## Calculated Young's modulus, maximum zone-centre phonon frequency without LO shift and transverse speed of sound of crystals of space group Cmmm

Calculations with UPET 0.3.1 at the PET-OMat-S level yielded the Young's modulus, maximum zone-centre phonon frequency without LO shift and transverse speed of sound reported below for 16 crystals of space group Cmmm.

```
crystal      Young's modulus (GPa)  max. phonon at Γ, no LO shift (cm⁻¹)  transverse speed of sound (km/s)
CrWSi4                         386                                461.94                               4.7
Hf2TiVN4                       338                                640.46                               3.7
ZrHf2VN4                       334                                581.25                               3.6
NbSi3C4                        300                                778.75                               4.9
MnCr5                          281                                313.96                               3.9
YSc2InN4                       266                                598.77                               4.4
NbWMo2                         257                                244.27                               2.9
VIr3O8                         256                                723.13                               3.2
SiTeO4                         228                                722.89                               4.0
CdCo6Cu2Si3                    216                                404.32                               3.2
Nb3MoO8                        207                                643.73                               3.7
TaRuO4                         199                                704.12                               3.0
MoSeO4                         169                                643.32                               3.4
AgMo                           125                                197.98                               2.1
VSnS4                           88                                356.46                               2.9
AlIn3Pd2                        47                                218.67                               1.5
```

The Young's modulus and the transverse speed of sound tend to increase together, so that crystals whose Young's modulus is higher mostly show a higher transverse speed of sound. For NbWMo2 and MoSeO4 the tendency does not hold. With 257 GPa, the Young's modulus of NbWMo2 is higher than the 169 GPa of MoSeO4, yet its transverse speed of sound, 2.9 km/s, is lower than 3.4 km/s. The 3 crystals that contain nitrogen have a mean Young's modulus of 313 GPa, while the remaining ones average 212 GPa. Among the crystals in the table, CrWSi4 has the highest Young's modulus (386 GPa), whereas AlIn3Pd2 has the lowest (47 GPa).